Crystals that contain niobium, with computed volumes per atom

Calculations with PBE in VASP 6.6.1 were carried out for 13 crystals that contain niobium, and the resulting volumes per atom are tabulated below. No calculation is needed for the mean atomic mass, which is determined by the formula of each crystal.

```
crystal            volume per atom (Å³)  mean atomic mass (u)
ScNb2O3 (P-4m2)                    13.2                    46
Nb3WC4 (P6/mmm)                    13.5                    64
Nb3MoTe2 (P4mm)                    22.1                   105
NbVTe4 (Cmmm)                      26.7                   109
Rb2NbTlF6 (Fm-3m)                  21.7                    58
NbCo3 (P6_3/mmc)                   12.0                    67
NbSnS4 (P4/mmm)                    20.2                    57
La2NbO5 (I4mm)                     15.7                    56
NbSb (P4/nmm)                      20.9                   107
NbSe2I (P3m1)                      32.4                    94
Hf3NbO (R-3m)                      24.4                   129
LaNb2N2 (I4/mmm)                   14.8                    71
ZrNb2N3 (R3m)                      13.3                    53
```

Crystals with a higher mean atomic mass are generally found to have a larger volume per atom as well, although the trend is not followed in every case. The trend does not hold for NbCo3 and La2NbO5: although NbCo3 has the higher mean atomic mass of the two (67 u against 56 u), its volume per atom of 12.0 Å³ is smaller than the 15.7 Å³ of La2NbO5. The largest volume per atom in the table is found for NbSe2I, at 32.4 Å³, and the smallest volume per atom for NbCo3, at 12.0 Å³.